**Calculated ionisation energy, band gap and electron affinity of films with (010) faces**

Each row holds one of 9 films with (010) faces. The columns give the ionisation energy, band gap and electron affinity, calculated with HSE06@PBE in GPAW. A prior relaxation with PBEsol provided the structures for these calculations.

| crystal | crystal structure | film | ionisation energy (eV) | band gap (eV) | electron affinity (eV) |
|---|---|---|---|---|---|
| AlGaInAs3(010) | Imm2 | 6.2 Å | 5.356 | 0.8 | 4.6 |
| AlIn2P3(010) | Imm2 | 18.2 Å | 5.700 | 1.9 | 3.8 |
| MgZnO2(010) | Pmmn | 6.4 Å | 6.549 | 3.9 | 2.6 |
| NaHO(010) | P2_1/m | 6.7 Å | 5.569 | 4.3 | 1.3 |
| TaNbO5(010) | P2_1/m | 7.7 Å | 7.689 | 4.3 | 3.3 |
| GaHO2(010) | Pnma | 6.0 Å | 8.769 | 4.7 | 4.0 |
| CaCdS2O8(010) | Amm2 | 3.5 Å | 8.620 | 5.1 | 3.5 |
| KCSN(010) | Pbcm | 13.1 Å | 6.640 | 5.3 | 1.3 |
| YTaO4(010) | P2/c | 16.3 Å | 8.842 | 6.0 | 2.8 |

In most cases, the crystal with the larger band gap also has the higher ionisation energy. Some pairs break this pattern. KCSN(010) and GaHO2(010) form an exception. The band gap of KCSN(010) is 5.3 eV, against 4.7 eV for GaHO2(010). The ionisation energy of KCSN(010) is 6.640 eV, which is lower than the 8.769 eV of GaHO2(010). For the 6 crystals that contain oxygen, the ionisation energy averages 7.673 eV. For all others it averages 5.899 eV.